We look at 10 point defects in crystals that contain germanium in this table. The columns hold the maximum shift of a host atom and density of states near the Fermi level. Every value was calculated with the unnamed code using PBE.

```
crystal	crystal structure	defect	max. shift of a host atom (Å)	DOS within 0.4 eV of the Fermi level (states/eV per atom)
TiSiGe	C2/c	Ge-on-Ti antisite, cell of 36 atoms	0.13	0.42
Si2GeSn	R3m	Sn interstitial, cell of 53 atoms	1.57	0.14
SiGe2Pb	Pmn2_1	Pb vacancy, cell of 31 atoms	0.71	0.28
Ta2SiGe	Imm2	Ge vacancy, cell of 31 atoms	0.10	0.51
Si2GeC	Pmn2_1	Si-on-C antisite, cell of 32 atoms	0.31	0.17
TiNbGe4	Amm2	Nb vacancy, cell of 29 atoms	0.16	0.40
Fe3Ge	Cu3Au type	Ge-on-Fe antisite, cell of 32 atoms	0.13	0.92
SiGe2Sn	Pm	Si interstitial, cell of 25 atoms	2.16	0.17
Si3GeSn2C4	P3m1	Ge-on-C antisite (next to 1 Si), cell of 40 atoms	0.47	0.10
Ge7Sn	P-43m	Sn vacancy, cell of 31 atoms	0.42	0.26
```

Start with the extremes. The Ge-on-Fe antisite in Fe3Ge has the highest density of states near the Fermi level in the table, at 0.92 states/eV per atom. The Ge-on-C antisite in Si3GeSn2C4 has the lowest, at 0.10 states/eV per atom. A rough rule holds in this set. A larger maximum shift of a host atom tends to come with a lower density of states near the Fermi level. Treat it as a tendency only. Here is a case that breaks the rule. The Pb vacancy in SiGe2Pb has a maximum shift of a host atom of 0.71 Å, the Si-on-C antisite in Si2GeC one of 0.31 Å. So the maximum shift of a host atom is larger for the Pb vacancy in SiGe2Pb. Its density of states near the Fermi level is 0.28 states/eV per atom, though, and that is higher than 0.17 states/eV per atom for the Si-on-C antisite in Si2GeC.